Data set: minimum direct gaps of crystals of space group Cmmm

The data set covers 7 crystals of space group Cmmm. Their minimum direct gaps are computed values, from HSE06 calculations run in the unnamed plane-wave code. Geometry relaxation was done separately with r2SCAN, and the resulting structures were used as they stood. Mean atomic mass depends only on the formula, so it is listed as given rather than computed.

\begin{tabular}{lrr}
\hline
crystal & minimum direct gap (eV) & mean atomic mass (u) \\
\hline
ZrHf2Pb3O9 & 3.502 & 80.92 \\
HfTi2Pb3O9 & 3.350 & 69.32 \\
SrCaHf2O6 & 5.379 & 58.07 \\
SrCaTi2O6 & 3.674 & 31.94 \\
Si3SnO8 & 5.515 & 27.58 \\
HfSiSn2O8 & 4.088 & 47.67 \\
Ti2SnPb3O9 & 3.624 & 65.34 \\
\hline
\end{tabular}

There is a broad tendency for a higher mean atomic mass to go with a smaller minimum direct gap. The trend does not hold for SrCaHf2O6 and SrCaTi2O6. Although SrCaHf2O6 has the higher mean atomic mass of the two (58.07 u versus 31.94 u), its minimum direct gap of 5.379 eV is larger than that of SrCaTi2O6 (3.674 eV).

The largest minimum direct gap in the table belongs to Si3SnO8 (5.515 eV), and the smallest to HfTi2Pb3O9 (3.350 eV). The 3 crystals that contain lead have a mean minimum direct gap of 3.492 eV. For the remaining entries the mean is 4.664 eV.